# Young's modulus and minimum optical phonon frequency across crystals of space group Imm2

The following table collects calculated values of the Young's modulus and minimum optical phonon frequency for 10 crystals of space group Imm2. Each value was obtained with PBE, as implemented in VASP.

```
crystal      Young's modulus (GPa)  min. optical phonon at Γ (cm⁻¹)
AlGa2P3                        123                           101.54
GaIn4As5                        69                            43.33
MgCd2Se2S                       44                            41.64
AlGa2N3                        270                           173.40
Al2Ga3AsP4                     118                            76.04
Al2GaSb2As                      79                            64.58
AlGa2As3                       100                            75.96
Ga2In3As2P3                     85                            42.64
ScAlGaN3                       305                           120.84
Al5As4P                        103                            77.48
```

In general, the minimum optical phonon frequency rises with the Young's modulus, though not in every case. Al2Ga3AsP4 and Al5As4P run against this tendency. Al2Ga3AsP4 has the higher Young's modulus (118 GPa against 103 GPa), yet its minimum optical phonon frequency is lower (76.04 cm⁻¹ against 77.48 cm⁻¹). The Young's modulus ranges from 44 GPa for MgCd2Se2S to 305 GPa for ScAlGaN3. The Young's modulus decreases at every step of the series AlGa2N3 270 GPa, AlGa2P3 123 GPa, AlGa2As3 100 GPa. The 6 crystals that contain arsenic have a mean Young's modulus of 92 GPa. For the others, the mean is 186 GPa.